### Computed band gap, volume per atom and lattice parameter c in crystals with the wurtzite structure

Here you find 13 crystals with the wurtzite structure with their band gap, volume per atom and lattice parameter c, all calculated with PBE using the unnamed plane-wave code.

| crystal | band gap (eV) | volume per atom (Å³) | c (Å) |
|---|---|---|---|
| ZnO | 0.7 | 12.33 | 5.294 |
| CdO | 0.0 | 16.90 | 5.796 |
| SnC | 0.8 | 16.41 | 5.879 |
| NbN | 0.0 | 13.24 | 6.009 |
| CuCl | 0.6 | 19.96 | 6.321 |
| AlAs | 1.7 | 23.49 | 6.643 |
| GaAs | 0.2 | 23.69 | 6.672 |
| HgS | 0.0 | 26.91 | 6.918 |
| CuI | 1.1 | 28.09 | 7.056 |
| InAs | 0.0 | 29.61 | 7.173 |
| AuI | 0.0 | 34.77 | 7.493 |
| AgI | 1.4 | 36.42 | 7.662 |
| WP | 0.0 | 16.41 | 8.163 |

Moving one element down its group gives AlAs 1.7 eV, GaAs 0.2 eV, InAs 0.0 eV. The band gap decreases throughout. Among these crystals, knowing the band gap tells me little about the lattice parameter c.